## Comparing crystals that contain boron by band gaps

Below are 14 crystals that contain boron with their band gaps, as calculated in SIESTA 5.4.2 with vdW-DF-C09. Keep in mind that the mean atomic mass is worked out from the formula alone.

| crystal | structure | mean atomic mass (u) | band gap (eV) |
|---|---|---|---|
| BN | R3m | 12.41 | 3.8 |
| AlBN2 | R3m | 16.45 | 3.1 |
| AlBO3 | R-3c | 17.16 | 5.8 |
| BP | wurtzite | 20.89 | 1.1 |
| GaB3PN3 | Cm | 21.89 | 1.1 |
| AlBP2 | P-6m2 | 24.93 | 0.6 |
| AlBP2 | C2/m | 24.93 | 0.0 |
| Al3BP4 | P-43m | 26.96 | 1.0 |
| GaBPN | P3m1 | 31.38 | 0.0 |
| InBN2 | P3m1 | 38.41 | 0.7 |
| Al2In2BP5 | Cm | 44.93 | 0.7 |
| AlBAs2 | C2/m | 46.91 | 0.0 |
| InBSbN | R3m | 65.35 | 0.0 |
| InBSbP | R3m | 69.59 | 0.5 |

The mean band gap is 0.6 eV for the 8 crystals that contain phosphorus and 2.2 eV for all other crystals in the table. On the whole, the band gap and the mean atomic mass move in opposite directions: a larger band gap tends to come with a lower mean atomic mass. The trend breaks for Al2In2BP5 and AlBP2 (C2/m). Al2In2BP5 has a band gap of 0.7 eV and AlBP2 (C2/m) one of 0.0 eV, yet the mean atomic mass is 44.93 u for Al2In2BP5 and 24.93 u for AlBP2 (C2/m), so higher for Al2In2BP5. InBSbP and GaBPN are a further case. With a band gap of 0.5 eV against 0.0 eV, InBSbP has the larger band gap, and still its mean atomic mass is higher: 69.59 u for InBSbP, 31.38 u for GaBPN.